Point defects in crystals that contain iron: maximum atomic spin moment and maximum gap near the Fermi level

Listed below are 9 point defects in crystals that contain iron. For each, the maximum atomic spin moment and maximum gap near the Fermi level were obtained by calculation with HSE06 in VASP. The crystal structures had previously been relaxed with r2SCAN.

| crystal | crystal structure | defect | max. spin moment of an atom (μB) | max. gap near the Fermi level (eV) |
|---|---|---|---|---|
| CaFeSeO | Pnma | Fe interstitial, cell of 33 atoms | 3.544 | 1.00 |
| GaFe2AgTe4 | I-42m | Rh-doped, cell of 32 atoms | 3.483 | 1.08 |
| KFeSe2 | C2/c | Mn-doped, cell of 32 atoms | 3.847 | 1.19 |
| BiFeO3 | R3c | Sb-doped, cell of 40 atoms | 4.140 | 1.30 |
| NbFeO4 | P2/c | H interstitial, cell of 25 atoms | 4.241 | 1.81 |
| LiLa2FeO6 | R-3 | Ba-doped, cell of 40 atoms | 2.750 | 2.18 |
| Fe2Se3O9 | P6_3/m | Fe-on-Se antisite, cell of 28 atoms | 4.228 | 2.60 |
| Ba2NbFeO6 | Fm-3m | Ta-doped, cell of 40 atoms | 4.235 | 2.68 |
| FeF3 | R-3c | Cl-doped, cell of 32 atoms | 4.412 | 3.26 |

With respect to the maximum atomic spin moment, the extremes are Cl-doped FeF3 at 4.412 μB and Ba-doped LiLa2FeO6 at 2.750 μB. Crystals with a larger maximum gap near the Fermi level tend to have a larger maximum atomic spin moment as well. Of Ba-doped LiLa2FeO6 and Mn-doped KFeSe2, it is Ba-doped LiLa2FeO6 that has the larger maximum gap near the Fermi level (2.18 eV, against 1.19 eV for Mn-doped KFeSe2). Its maximum atomic spin moment, however, is smaller: 2.750 μB against 3.847 μB.